Survey of formation energy, density of states near the Fermi level and volume per atom across crystals that contain tantalum

The table below gives the formation energy, density of states near the Fermi level and volume per atom of 9 crystals that contain tantalum, calculated with PBEsol in the unnamed code.

| crystal | formation energy (eV/atom) | DOS within 0.2 eV of the Fermi level (states/eV per atom) | volume per atom (Å³) |
|---|---|---|---|
| TaNbMo2 (P4/mmm) | −0.160 | 0.606 | 16.3 |
| ZrTaVN3 (P-6) | −1.282 | 0.386 | 10.8 |
| ZrTaSi2 (P2_1/m) | −0.740 | 0.441 | 16.0 |
| ZrTa4C5 (C2/m) | −0.756 | 0.284 | 11.2 |
| TaW2MoC4 (Pmm2) | −0.248 | 0.357 | 10.5 |
| TaSn2BiO6 (P4/mmm) | −1.418 | 0.244 | 14.8 |
| Ta2Nb3P5 (C2/m) | −0.638 | 0.617 | 15.9 |
| HfTaC2 (R-3m) | −0.888 | 0.277 | 11.5 |
| Ta4NbC4 (I4/m) | −0.702 | 0.342 | 12.0 |

Of the crystals listed, TaNbMo2 has the highest formation energy, at −0.160 eV/atom, and TaSn2BiO6 the lowest formation energy, at −1.418 eV/atom. The density of states near the Fermi level and the formation energy broadly rise together: entries whose density of states near the Fermi level is higher mostly have a formation energy that is higher too. ZrTaVN3 and ZrTa4C5 illustrate an exception: the density of states near the Fermi level of ZrTaVN3 (0.386 states/eV per atom) is higher than that of ZrTa4C5 (0.284 states/eV per atom), but the formation energy of ZrTaVN3 (−1.282 eV/atom) is lower than that of ZrTa4C5 (−0.756 eV/atom). Among the crystals that contain niobium, 3 in all, the mean formation energy comes to −0.500 eV/atom, whereas the other entries give a mean of −0.889 eV/atom.